Table: ionisation energy, minimum direct gap and electron affinity of films with (100) faces

Below are 14 films with (100) faces. For each one, the table gives ionisation energy, minimum direct gap and electron affinity. The values come from RPBE calculations in GPAW 26.7.0. Geometry: relaxed with PBE before the calculations shown here.

<table>
<tr><th>crystal</th><th>crystal structure</th><th>film</th><th>ionisation energy (eV)</th><th>minimum direct gap (eV)</th><th>electron affinity (eV)</th></tr>
<tr><td>CsNa2BO3(100)</td><td>–</td><td>9 Å, O at the surface</td><td>3.812</td><td>1.77</td><td>2.1</td></tr>
<tr><td>SiGeN2O(100)</td><td>P2_1</td><td>9.7 Å</td><td>6.631</td><td>2.98</td><td>3.8</td></tr>
<tr><td>Ti2SO3(100)</td><td>–</td><td>9 Å, S at the surface</td><td>6.202</td><td>0.23</td><td>6.0</td></tr>
<tr><td>GeSnO4(100)</td><td>Cmmm</td><td>16.3 Å</td><td>7.712</td><td>0.64</td><td>7.1</td></tr>
<tr><td>Ga2O3(100)</td><td>C2/m</td><td>18.2 Å</td><td>6.866</td><td>2.10</td><td>4.8</td></tr>
<tr><td>SnSiO4(100)</td><td>P-42_1m</td><td>9.1 Å</td><td>7.249</td><td>1.93</td><td>5.3</td></tr>
<tr><td>ZnSiN2(100)</td><td>Pna2_1</td><td>7.9 Å</td><td>5.449</td><td>2.03</td><td>3.4</td></tr>
<tr><td>ZnSnO3(100)</td><td>C2/m</td><td>6.3 Å</td><td>6.058</td><td>0.72</td><td>5.3</td></tr>
<tr><td>Al3AsP2(100)</td><td>Pmn2_1</td><td>3.9 Å</td><td>5.847</td><td>2.36</td><td>3.6</td></tr>
<tr><td>SiGeO4(100)</td><td>P2_1</td><td>13.2 Å</td><td>6.277</td><td>1.39</td><td>4.9</td></tr>
<tr><td>TiO2(100)</td><td>–</td><td>9 Å, O at the surface</td><td>7.532</td><td>2.34</td><td>5.2</td></tr>
<tr><td>Cs3Na6B3Se2O7(100)</td><td>–</td><td>9 Å, Se at the surface</td><td>3.180</td><td>1.86</td><td>1.5</td></tr>
<tr><td>Zn2CdS3(100)</td><td>I-4m2</td><td>5.9 Å</td><td>5.823</td><td>2.10</td><td>3.7</td></tr>
<tr><td>Al3Sb2P(100)</td><td>I-4m2</td><td>10.6 Å</td><td>4.758</td><td>0.91</td><td>4.3</td></tr>
</table>

- Crystals with a larger electron affinity mostly have a higher ionisation energy as well.
- ZnSnO3(100) and Ga2O3(100) are one exception. The electron affinity of ZnSnO3(100) is larger (5.3 eV against 4.8 eV). But its ionisation energy is lower (6.058 eV against 6.866 eV).
- Compare also Ti2SO3(100) with TiO2(100). The electron affinity is larger for Ti2SO3(100) (6.0 eV) than for TiO2(100) (5.2 eV). The ionisation energy of Ti2SO3(100) (6.202 eV) is nevertheless lower than that of TiO2(100) (7.532 eV).
- For the 3 crystals that contain tin, the mean ionisation energy comes to 7.006 eV. For all other crystals, it comes to 5.671 eV.
- The highest ionisation energy in the table belongs to GeSnO4(100). The lowest belongs to Cs3Na6B3Se2O7(100).